Computed distance to the site's neighbours and change in volume per atom for point defects in crystals that contain sulfur

The table below lists the distance to the site's neighbours and change in volume per atom of 10 point defects in crystals that contain sulfur, calculated with LDA in SIESTA.

| crystal | crystal structure | defect | mean distance to neighbours (Å) | change in volume (%) |
|---|---|---|---|---|
| WTeS | C2/m | 25% In | 2.4770 | 5.8 |
| MgZn2CdS4 | Amm2 | In-doped, cell of 32 atoms | 2.6132 | 1.8 |
| LiHS | Pmc2_1 | 25% Mn | 2.3346 | −7.5 |
| Sn5Se7S3 | P3m1 | 14.3% P | 2.5424 | −2.9 |
| TiSnSe2S2 | P3m1 | 12.5% P | 2.5680 | −1.3 |
| W2Te2SeS | P3m1 | 12.5% Sb | 2.7663 | −0.6 |
| CuBiSCl2 | Cmcm | 25% Zn | 2.3801 | 2.7 |
| WMoSe2S2 | P-6m2 | Sc-doped, cell of 24 atoms | 2.4843 | 1.6 |
| Mo4Se5S3 | P3m1 | 11.1% P | 2.4324 | −0.7 |
| Mg3SeS2 | P3m1 | As-doped, cell of 24 atoms | 2.5873 | 1.7 |

Within this set, the change in volume per atom does not follow the distance to the site's neighbours in any clear way. Among these crystals, W2Te2SeS with 12.5% Sb has the largest distance to the site's neighbours, at 2.7663 Å, and LiHS with 25% Mn the smallest, at 2.3346 Å.